This table collects the formation energy, density and volume per atom of 10 crystals that contain nickel. The values come from SevenNet-l3i5 calculations carried out in SevenNet. The mean atomic mass follows directly from each formula and is not a calculated quantity.

```
crystal       structure  formation energy (eV/atom)  mean atomic mass (u)  density (g/cm³)  volume per atom (Å³)
NiCuAg2Sn2         Immm                      0.0135                    96             8.65                18.419
SrNi2Ge2         I4/mmm                     -0.5266                    70             6.42                18.131
NiPd2SiGe2        P-4m2                     -0.3226                    74             8.10                15.203
HfNi2PdGe2         P4mm                     -0.5620                    91            10.18                14.882
NiRu2Si6           Immm                     -0.4234                    48             5.55                14.271
HfVNi4Pd2Ge4       I4mm                     -0.4548                    81             9.46                14.148
NiRuSiGe             Pm                     -0.4540                    65             7.89                13.712
Al2Co3Ni           Amm2                     -0.3673                    48             6.91                11.599
NiCu          NiAs type                      0.0218                    61             9.04                11.225
Ni3N             P6_322                     -0.0044                    48             8.04                 9.821
```

The volume per atom ranges from 9.821 Å³ for Ni3N to 18.419 Å³ for NiCuAg2Sn2. A higher mean atomic mass generally goes with a larger volume per atom. HfNi2PdGe2 and SrNi2Ge2 depart from this. HfNi2PdGe2 has the higher mean atomic mass (91 u against 70 u), yet its volume per atom is smaller (14.882 Å³ against 18.131 Å³).